For 12 crystals of space group R3m, we calculated Fermi velocity and density with RPBE as implemented in VASP 6.6.1, and the results are collected below.

```
crystal  mean Fermi velocity (×10⁵ m/s)  density (g/cm³)
WSiC2                               3.3              8.2
TiMoGe                              1.8              7.0
TiMoC                               2.5              6.6
VWPC                                3.3              9.3
VWCN                                4.4             10.7
VWCS                                3.3              9.2
MoSiC2                              3.0              5.2
TiMoN                               3.6              7.0
TaGe2Sb                             3.5              8.5
VGe2Sb                              2.3              6.3
NbGe2Sb                             3.1              6.9
TaSiC2                              3.6              7.7
```

On the whole, the density follows the Fermi velocity: a crystal with a higher Fermi velocity usually has a higher density. The tendency does not hold for TiMoN compared with VWPC. Although the Fermi velocity of TiMoN is higher, at 3.6 ×10⁵ m/s against 3.3 ×10⁵ m/s, its density of 7.0 g/cm³ is lower than the 9.3 g/cm³ of VWPC.